## Table of lattice parameter a and band gap: crystals of space group P-6m2 that contain fluorine

Listed below are 9 crystals of space group P-6m2 that contain fluorine with their lattice parameter a and band gap. All values were calculated with r2SCAN, using GPAW.

<table>
<tr><th>crystal</th><th>a (Å)</th><th>band gap (eV)</th></tr>
<tr><td>ScZn2Se3F</td><td>3.76</td><td>1.3</td></tr>
<tr><td>Zn2PF</td><td>4.05</td><td>0.0</td></tr>
<tr><td>NaZnCO3F</td><td>4.87</td><td>2.8</td></tr>
<tr><td>KZnCO3F</td><td>4.96</td><td>2.1</td></tr>
<tr><td>RbZnCO3F</td><td>5.00</td><td>1.7</td></tr>
<tr><td>SrAgCO3F</td><td>5.16</td><td>2.3</td></tr>
<tr><td>KCdGeO3F</td><td>5.70</td><td>1.5</td></tr>
<tr><td>KSrGeO3F</td><td>5.79</td><td>3.2</td></tr>
<tr><td>KBaGeO3F</td><td>5.94</td><td>3.3</td></tr>
</table>

Of the crystals listed, KBaGeO3F has the largest lattice parameter a (5.94 Å). The smallest belongs to ScZn2Se3F (3.76 Å). The tendency is for the lattice parameter a to be larger in crystals whose band gap is larger. NaZnCO3F and KCdGeO3F are an exception. The band gap of NaZnCO3F, 2.8 eV, exceeds that of KCdGeO3F, 1.5 eV, yet the lattice parameter a of NaZnCO3F is smaller: 4.87 Å against 5.70 Å. NaZnCO3F 4.87 Å, KZnCO3F 4.96 Å, RbZnCO3F 5.00 Å: with one element going down the group, the lattice parameter a increases each time.